# Mean nearest-neighbour distance and electron affinity of films that contain zinc: calculated values

The values in the table are the mean nearest-neighbour distance and electron affinity of 6 films that contain zinc, each calculated with r2SCAN in GPAW 26.7.0.

```
crystal            crystal structure   film  mean nearest-neighbour distance (Å)  electron affinity (eV)
ZnO(10-10)                  wurtzite  8.5 Å                                 1.90                     4.5
ZnCd2TeSe2(11-20)               P3m1  6.6 Å                                 2.54                     3.8
ZnCdTe2(11-20)                  P3m1  6.6 Å                                 2.64                     3.4
Zn2TeSe(11-20)                  P3m1  6.3 Å                                 2.44                     3.3
ZnS(110)                 zinc blende  9.5 Å                                 2.28                     3.3
ZnSe(10-10)                 wurtzite  3.5 Å                                 2.37                     3.1
```

Across these crystals, the electron affinity and the mean nearest-neighbour distance appeared to vary independently.